# Table of change in volume per atom and distance to the site's neighbours for antimony-doped crystals

CP2K calculations with PBEsol gave the change in volume per atom and distance to the site's neighbours of the 9 antimony-doped crystals in the table.

```
crystal,crystal structure,defect,change in volume (%),mean distance to neighbours (Å)
PtTe2,CdI2 type,"Sb-doped, cell of 27 atoms",2.7,2.948
AgSnSe2,R-3m,"Sb-doped, cell of 28 atoms",0.3,2.896
Si2GeSn,Pmm2,"Sb-doped, cell of 24 atoms",2.5,2.837
Pd3Sn,Cu3Au type,"Sb-doped, cell of 32 atoms",-0.1,2.836
Ge,P4_32_12,"Sb-doped, cell of 24 atoms",2.1,2.739
Se,C2,"Sb-doped, +2% biaxial strain in the (11-20) plane, cell of 24 atoms",1.2,2.727
Ge3Sn,R3m,"Sb-doped, +0.5% biaxial strain in the (0001) plane, cell of 28 atoms",1.2,2.720
Pt3SiGe,Cmcm,"Sb-doped, cell of 30 atoms",1.7,2.691
Si4Ge5Sn,Cm,"Sb-doped, cell of 30 atoms",2.9,2.689
```

No consistent trend links distance to the site's neighbours and change in volume per atom in these data. Close in distance to the site's neighbours (2.837 Å, 2.836 Å), Sb-doped Si2GeSn and Sb-doped Pd3Sn are clearly apart in change in volume per atom (2.5 %, -0.1 %). The 5 crystals that contain germanium have a mean distance to the site's neighbours of 2.735 Å, the others one of 2.852 Å. The distance to the site's neighbours ranges from 2.689 Å for Sb-doped Si4Ge5Sn to 2.948 Å for Sb-doped PtTe2.